## Calculated Fermi velocity and density of states near the Fermi level of crystals that contain copper

Using FLEUR MaX-R8.1, WC calculations were carried out for 18 crystals that contain copper. The table holds their calculated Fermi velocity and density of states near the Fermi level. The crystal structures had been relaxed with PBEsol before these calculations. The mean atomic mass column followed directly from each formula and was not calculated.

```
crystal    structure  mean Fermi velocity (×10⁵ m/s)  mean atomic mass (u)  DOS within 0.2 eV of the Fermi level (states/eV per atom)
ZnCu       CsCl type                          13.520                  64.5                                                      0.244
CuHgPt2      Heusler                           7.739                 163.6                                                      0.255
In2CuRh       P4/mmm                           5.721                  99.0                                                      0.460
AlCoCu2         R-3m                           3.708                  53.3                                                      0.628
Fe2CoCu         Pmmm                           2.705                  58.5                                                      0.955
LiZnCu2      Heusler                          10.975                  49.9                                                      0.288
AlCuAgPd       F-43m                          10.806                  76.2                                                      0.324
TiCu            R-3m                           3.483                  55.7                                                      1.117
CuAg2Sn      Heusler                          11.946                  99.5                                                      0.214
CoCuAu2         C2/m                           2.672                 129.1                                                      0.992
CuRu          P4/mmm                           3.853                  82.3                                                      1.334
TiAlCuIr       F-43m                           2.760                  82.7                                                      0.828
CuIr          P4/mmm                           3.526                 127.9                                                      1.483
CuW           P4/mmm                           5.052                 123.7                                                      0.782
Cu3Pt     Cu3Au type                           5.926                  96.4                                                      0.444
Li2CuSb      Heusler                           6.558                  49.8                                                      0.325
AlCu3     Cu3Au type                          10.566                  54.4                                                      0.297
TiInCu2      Heusler                           4.538                  72.4                                                      0.473
```

In general, the density of states near the Fermi level was lower where the Fermi velocity was higher. An exception appeared between CuRu and TiAlCuIr. The Fermi velocity was 3.853 ×10⁵ m/s for CuRu and 2.760 ×10⁵ m/s for TiAlCuIr, but the density of states near the Fermi level was 1.334 states/eV per atom and 0.828 states/eV per atom, so the density of states near the Fermi level of CuRu was higher. Across the table, the density of states near the Fermi level ranged from 0.214 states/eV per atom for CuAg2Sn to 1.483 states/eV per atom for CuIr.